# Point defects in crystals that contain copper, calculated maximum atomic spin moment and density of states near the Fermi level

Calculated values of maximum atomic spin moment and density of states near the Fermi level are given below for 8 point defects in crystals that contain copper. All calculations used PBEsol and were run in FLEUR.

```
crystal    crystal structure    defect  max. spin moment of an atom (μB)  DOS within 0.4 eV of the Fermi level (states/eV per atom)
NiCu                    R-3m    25% Au                              0.28                                                      1.198
AlCoCu                  P3m1    25% Pt                              1.02                                                      0.845
Co3Ni4Cu                P3m1  6.25% Pd                              1.77                                                      1.107
NiCu8Pt3                Pmmm  12.5% Co                              1.91                                                      0.738
Fe2Co3Cu3              P-4m2  16.7% Ni                              2.68                                                      0.818
CoNiCu2                I-4m2    20% Fe                              2.77                                                      1.032
Cu3Pt             Cu3Au type    25% Fe                              2.85                                                      0.541
NiCu3             Cu3Au type  16.7% Mn                              3.42                                                      0.402
```

There is a general tendency for the density of states near the Fermi level to be lower where the maximum atomic spin moment is larger. CoNiCu2 with 20% Fe and NiCu8Pt3 with 12.5% Co are an exception: the maximum atomic spin moment of CoNiCu2 with 20% Fe is larger (2.77 μB against 1.91 μB), but its density of states near the Fermi level of 1.032 states/eV per atom is higher than that of NiCu8Pt3 with 12.5% Co (0.738 states/eV per atom). Of the crystals listed, NiCu with 25% Au has the highest density of states near the Fermi level (1.198 states/eV per atom) and NiCu3 with 16.7% Mn the lowest (0.402 states/eV per atom).